Computed mean nearest-neighbour distance, bulk modulus, estimated Vickers hardness and transverse speed of sound of crystals of space group Cm that contain nitrogen

Below are 6 crystals of space group Cm that contain nitrogen. Their mean nearest-neighbour distance, bulk modulus, estimated Vickers hardness and transverse speed of sound come from MACE-MPA-0 calculations carried out in MACE.

```
crystal     mean nearest-neighbour distance (Å)  bulk modulus (GPa)  estimated Vickers hardness (GPa)  transverse speed of sound (km/s)
Ga3InN4                                  1.9816              141.17                              12.7                             3.670
In3AsPN                                  2.3678               69.87                               3.7                             2.122
B4PN3                                    1.6341              241.99                              20.3                             6.463
GaIn2N3                                  2.0577              123.58                               9.3                             3.082
AlGaB2N4                                 1.6735              224.84                              19.7                             5.504
GaIn5As2N4                               2.1870               91.35                               4.8                             2.262
```

Of all entries, In3AsPN has the largest mean nearest-neighbour distance (2.3678 Å) and B4PN3 has the smallest (1.6341 Å). If the table is sorted by estimated Vickers hardness, the mean nearest-neighbour distances come out sorted in the opposite direction.